Computed values of longitudinal speed of sound, elastic constant C33, Poisson's ratio and shear modulus for crystals of three elements

For 13 crystals of three elements, the longitudinal speed of sound, elastic constant C33, Poisson's ratio and shear modulus were calculated with LDA, using SIESTA, and the results are collected in the following table.

```
crystal            longitudinal speed of sound (km/s)  C33 (GPa)  Poisson's ratio  shear modulus (GPa)
BaMg2Bi2 (P-3m1)                                3.442      65.74             0.24                24.75
In3As2P (I-4m2)                                 4.359      88.95             0.30                29.68
Ti3Pb2S2 (R-3m)                                 4.132     119.16             0.29                37.91
Zn2TeS (P3m1)                                   4.357     126.42             0.33                25.38
AlGaSe3 (R-3)                                   4.722     136.76             0.33                29.85
HgCdSe2 (P4/mmm)                                3.777     151.21             0.32                32.55
In3BiO6 (R3)                                    5.297     170.73             0.34                54.16
SrHfCu10 (P6/mmm)                               4.925     246.10             0.33                56.96
KNbO3 (R3m)                                     7.517     298.83             0.33                68.53
GaInN2 (P3m1)                                   6.139     318.28             0.30                71.07
BaZrN2 (R-3m)                                   6.491     363.90             0.24               100.62
Sc2InN3 (P-3m1)                                 8.107     403.23             0.24               133.47
TiMoN2 (P-3m1)                                  9.497     842.76             0.23               239.48
```

The elastic constant C33 ranges from 65.74 GPa for BaMg2Bi2 to 842.76 GPa for TiMoN2. Crystals with a higher elastic constant C33 are generally found to have a higher shear modulus as well, although the trend is not followed in every case.

The trend does not hold for AlGaSe3 and Ti3Pb2S2: although AlGaSe3 has the higher elastic constant C33 of the two (136.76 GPa against 119.16 GPa), its shear modulus of 29.85 GPa is lower than the 37.91 GPa of Ti3Pb2S2. If the crystals that contain nitrogen are taken separately, 4 in number, their mean elastic constant C33 is found to be 482.04 GPa, compared with 155.99 GPa for the remainder.